**Calculated density and volume per atom of crystals that contain lanthanum**

We calculated the density and volume per atom of 6 crystals that contain lanthanum. The method was PBEsol, and the program was ABINIT. The results are in the table. The mean atomic mass was not a result of the calculations. It followed from the formula.

| crystal | density (g/cm³) | mean atomic mass (u) | volume per atom (Å³) |
|---|---|---|---|
| LaBi (rock salt) | 8.2 | 173.9 | 35.37 |
| LaN (P4/nmm) | 7.2 | 76.5 | 17.55 |
| LaAs (rock salt) | 6.2 | 106.9 | 28.52 |
| LaS (rock salt) | 5.8 | 85.5 | 24.40 |
| LaP (rock salt) | 5.3 | 84.9 | 26.71 |
| La2O3 (P6/mmm) | 4.8 | 65.2 | 22.54 |

A higher mean atomic mass generally went with a larger volume per atom. This was a tendency, not a strict rule. An exception appeared with LaN. Its mean atomic mass of 76.5 u exceeded the 65.2 u of La2O3. Its volume per atom of 17.55 Å³ was nonetheless smaller than that of La2O3, which was 22.54 Å³. The volume per atom was largest for LaBi (35.37 Å³) and smallest for LaN (17.55 Å³).